For 9 crystals of space group Cmmm that contain oxygen, the table shows the maximum zone-centre phonon frequency without LO shift, lattice parameter b and lattice parameter a. These were obtained from PBE calculations in GPAW 26.7.0.

| crystal | max. phonon at Γ, no LO shift (cm⁻¹) | b (Å) | a (Å) |
|---|---|---|---|
| ZrSnO4 | 724.67 | 6.923 | 6.857 |
| HfSnO4 | 740.95 | 6.903 | 6.853 |
| TiSnO4 | 739.84 | 6.719 | 6.695 |
| ScNbO4 | 772.84 | 6.906 | 6.693 |
| GeSn3O8 | 734.77 | 6.710 | 6.678 |
| GeSnO4 | 755.57 | 6.637 | 6.524 |
| TaAlO4 | 820.42 | 6.602 | 6.449 |
| SnSiO4 | 803.83 | 6.502 | 6.331 |
| TiSiO4 | 827.35 | 6.371 | 6.307 |

Most crystals with a larger lattice parameter a have a lower maximum zone-centre phonon frequency without LO shift. The rule is not strict. HfSnO4 does not fit the pattern when set beside GeSn3O8. Its lattice parameter a is larger (6.853 Å against 6.678 Å). Its maximum zone-centre phonon frequency without LO shift is higher (740.95 cm⁻¹ against 734.77 cm⁻¹). Along TiSnO4 739.84 cm⁻¹, ZrSnO4 724.67 cm⁻¹, HfSnO4 740.95 cm⁻¹, one element is replaced by the next one down its group. The maximum zone-centre phonon frequency without LO shift follows no steady direction. The maximum zone-centre phonon frequency without LO shift of TiSiO4 is 827.35 cm⁻¹, the highest in the table. The maximum zone-centre phonon frequency without LO shift of ZrSnO4 is 724.67 cm⁻¹, the lowest. The maximum zone-centre phonon frequency without LO shift averages 749.94 cm⁻¹ over the 6 crystals that contain tin. Over the rest it averages 806.87 cm⁻¹.